For 19 crystals of two elements, we worked out the densities of states near the Fermi level. The method was PBE, and the program was GPAW 26.7.0. The table shows the values. Before these calculations, the structures had been relaxed with a different method, PBEsol. The mean atomic mass follows from the formula alone. It is not a result of the calculations.

```json
[
  {"crystal": "CuSn3", "structure": "C2/m", "DOS within 0.2 eV of the Fermi level (states/eV per atom)": 0.449, "mean atomic mass (u)": 104.9},
  {"crystal": "YRh2", "structure": "cubic Laves", "DOS within 0.2 eV of the Fermi level (states/eV per atom)": 0.557, "mean atomic mass (u)": 98.2},
  {"crystal": "CuF2", "structure": "P2_1/c", "DOS within 0.2 eV of the Fermi level (states/eV per atom)": 0.831, "mean atomic mass (u)": 33.8},
  {"crystal": "W2Mo3", "structure": "C2/m", "DOS within 0.2 eV of the Fermi level (states/eV per atom)": 0.548, "mean atomic mass (u)": 131.1},
  {"crystal": "Zr2Ga", "structure": "I4/mcm", "DOS within 0.2 eV of the Fermi level (states/eV per atom)": 0.929, "mean atomic mass (u)": 84.1},
  {"crystal": "HfSi2", "structure": "Fddd", "DOS within 0.2 eV of the Fermi level (states/eV per atom)": 0.304, "mean atomic mass (u)": 78.2},
  {"crystal": "TiB", "structure": "Pnma", "DOS within 0.2 eV of the Fermi level (states/eV per atom)": 0.496, "mean atomic mass (u)": 29.3},
  {"crystal": "NbO2", "structure": "rutile", "DOS within 0.2 eV of the Fermi level (states/eV per atom)": 0.499, "mean atomic mass (u)": 41.6},
  {"crystal": "VN", "structure": "wurtzite", "DOS within 0.2 eV of the Fermi level (states/eV per atom)": 0.474, "mean atomic mass (u)": 32.5},
  {"crystal": "Ti2N", "structure": "I4_1/amd", "DOS within 0.2 eV of the Fermi level (states/eV per atom)": 0.422, "mean atomic mass (u)": 36.6},
  {"crystal": "CoPt", "structure": "R-3m", "DOS within 0.2 eV of the Fermi level (states/eV per atom)": 1.010, "mean atomic mass (u)": 127.0},
  {"crystal": "CdAu", "structure": "WC type", "DOS within 0.2 eV of the Fermi level (states/eV per atom)": 0.315, "mean atomic mass (u)": 154.7},
  {"crystal": "Al2Ge", "structure": "I4/mcm", "DOS within 0.2 eV of the Fermi level (states/eV per atom)": 0.386, "mean atomic mass (u)": 42.2},
  {"crystal": "NbSi2", "structure": "P6_422", "DOS within 0.2 eV of the Fermi level (states/eV per atom)": 0.390, "mean atomic mass (u)": 49.7},
  {"crystal": "NiAg3", "structure": "P-6m2", "DOS within 0.2 eV of the Fermi level (states/eV per atom)": 0.568, "mean atomic mass (u)": 95.6},
  {"crystal": "GaBi", "structure": "zinc blende", "DOS within 0.2 eV of the Fermi level (states/eV per atom)": 0.092, "mean atomic mass (u)": 139.4},
  {"crystal": "LuRh2", "structure": "cubic Laves", "DOS within 0.2 eV of the Fermi level (states/eV per atom)": 0.587, "mean atomic mass (u)": 126.9},
  {"crystal": "CaGa2", "structure": "P6/mmm", "DOS within 0.2 eV of the Fermi level (states/eV per atom)": 0.437, "mean atomic mass (u)": 59.8},
  {"crystal": "TiN", "structure": "NiAs type", "DOS within 0.2 eV of the Fermi level (states/eV per atom)": 0.354, "mean atomic mass (u)": 30.9}
]
```

CoPt has the highest density of states near the Fermi level in the table, at 1.010 states/eV per atom. GaBi has the lowest density of states near the Fermi level, at 0.092 states/eV per atom. For these crystals, the mean atomic mass does not follow the density of states near the Fermi level in any clear way.